This exercise uses 17 films that contain germanium. Their mean nearest-neighbour distance and surface energy come from calculations with SevenNet-0 in SevenNet 0.13.0.

| crystal | crystal structure | film | mean nearest-neighbour distance (Å) | surface energy (J/m²) |
|---|---|---|---|---|
| GeSn(100) | Fmmm | 8.2 Å | 2.73 | 0.268 |
| NiGe(001) | Pnma | 11.5 Å | 2.38 | 0.962 |
| Zn3GeO4(11-20) | R3m | 5.1 Å | 1.91 | 0.427 |
| TiNbSi2Ge2(100) | C2 | 6.4 Å | 2.62 | 1.275 |
| WSiGe(100) | I4mm | 4.9 Å | 2.55 | 1.448 |
| MgGeN2(100) | Pna2_1 | 8.2 Å | 1.87 | 1.553 |
| W2Si3Ge(010) | Amm2 | 4.6 Å | 2.52 | 1.144 |
| SnGeSiC(11-20) | P3m1 | 7.4 Å | 2.07 | 0.657 |
| Si2GeC(100) | Pmn2_1 | 6.7 Å | 2.00 | 0.920 |
| Si3GeSnC3(11-20) | R3m | 5.0 Å | 1.93 | 0.887 |
| BaCo2Ge2(100) | I4/mmm | 5.9 Å | 2.51 | 0.713 |
| NiPdGe2(100) | Pmn2_1 | 5.3 Å | 2.40 | 0.901 |
| CoNiSiGe(110) | Pmm2 | 9.0 Å | 2.34 | 0.686 |
| CaGe2(11-20) | R-3m | 4.0 Å | 2.69 | 0.596 |
| Ni2SiGe(010) | Pmn2_1 | 5.4 Å | 2.37 | 1.301 |
| LaCuAuGe2(100) | I-4m2 | 8.5 Å | 2.65 | 0.768 |
| WGe2(001) | I4/mmm | 4.1 Å | 2.63 | 0.687 |

In this table, knowing the mean nearest-neighbour distance does not tell us much about the surface energy. 3 crystals in the table contain tin. Their mean surface energy is 0.604 J/m². The other crystals have a mean surface energy of 0.956 J/m².